Below are 6 films with (010) faces that contain carbon. For each one, the table gives surface energy, electron affinity and band gap. The values come from PBEsol calculations in VASP.

```
crystal         crystal structure   film  surface energy (J/m²)  electron affinity (eV)  band gap (eV)
Si2Ge3C(010)                   Cm  7.2 Å                  1.060                     4.6           0.17
Mg3NiC4(010)                 Immm  4.3 Å                  0.909                     3.3           0.66
Si3GeC(010)                    Cm  3.5 Å                  1.049                     4.3           0.83
Si4GeC3(010)                   Cm  6.4 Å                  1.168                     4.3           0.62
Rb4PdPtC4(010)               C2/m  5.3 Å                  0.245                     0.6           0.82
CaC2(010)                    C2/c  4.1 Å                  0.841                     2.6           3.30
```

CaC2(010) has the largest band gap, at 3.30 eV. Si2Ge3C(010) has the smallest, at 0.17 eV. Surface energy and band gap tend to move in opposite directions. Where the surface energy is higher, the band gap is usually smaller. Compare Si3GeC(010) with Mg3NiC4(010). Si3GeC(010) has the higher surface energy: 1.049 J/m² against 0.909 J/m². Its band gap is larger, though: 0.83 eV against 0.66 eV. Split the table in two. The 3 crystals that contain germanium have a mean band gap of 0.54 eV. The rest have a mean of 1.59 eV.